## Calculated maximum atomic spin moments of crystals of three elements

For 16 crystals of three elements, the table gives the maximum atomic spin moments. These are calculated values, obtained with LDA in CP2K 2026.2. Be aware that the structures were not relaxed with the same method. The relaxation was done earlier with PBEsol. Keep in mind that the mean atomic mass is simply worked out from the formula and is not an output of the calculations.

```
crystal,structure,mean atomic mass (u),max. spin moment of an atom (μB)
K2MnF4,I4/mmm,30,4.770
AlFe3H,Pm-3m,39,2.116
RbCoF3,cubic perovskite,40,2.597
CrCo2Si,Heusler,49,0.000
Mg3V2As3,R32,50,2.422
CrMoSi2,P2_1,51,1.073
Mn5PbS6,P3m1,56,4.647
MnFe2Ni3,P2/m,57,2.673
Mn5CdS,P4/mmm,60,3.529
LaMn2Si2,I4/mmm,61,2.052
MnFeGe,P6_3/mmc,61,2.590
MnCo2Sb,Heusler,74,3.656
LaMnSi,P4/nmm,74,2.033
V2In3As3,R32,84,2.316
NiMo6Se8,R-3,84,0.000
MnCrTe2,P-3m1,91,4.029
```

Knowing the mean atomic mass of a crystal here tells you little about its maximum atomic spin moment, because the two do not track each other in any clear way. Mn5PbS6 and MnFe2Ni3 have nearly the same mean atomic mass (56 u and 57 u), but their maximum atomic spin moments differ clearly: 4.647 μB against 2.673 μB. Averaged over the 9 crystals that contain manganese, the maximum atomic spin moment is 3.331 μB, compared with 1.503 μB for the rest.